The work function, mean nearest-neighbour distance and surface energy below are computed values. We got them with PBE in SIESTA 5.4.2, for 7 films that contain strontium.

```
crystal	crystal structure	film	work function (eV)	mean nearest-neighbour distance (Å)	surface energy (J/m²)
SrNi2Ge2(100)	I4/mmm	12.4 Å	3.53	2.522	1.18
BaSrCuO3(010)	Imm2	6.0 Å	2.87	2.174	1.05
Ba4Sr(100)	I4/m	10.8 Å	0.70	4.091	0.60
Sr2AuC(001)	Cmcm	10.0 Å	2.22	2.740	0.63
SrLa(11-20)	WC type	9.6 Å	1.34	3.709	0.75
SrCu2O3(100)	Cmmm	4.0 Å	4.40	1.975	0.94
Sr2N(11-20)	R-3m	5.8 Å	0.89	2.404	0.86
```

The surface energy runs from 0.60 J/m² for Ba4Sr(100) up to 1.18 J/m² for SrNi2Ge2(100). Now compare the work function with the surface energy. A larger work function mostly comes with a higher surface energy. But look at Sr2AuC(001) and Sr2N(11-20). Sr2AuC(001) has the larger work function, 2.22 eV against 0.89 eV. Yet its surface energy is lower: 0.63 J/m² against 0.86 J/m².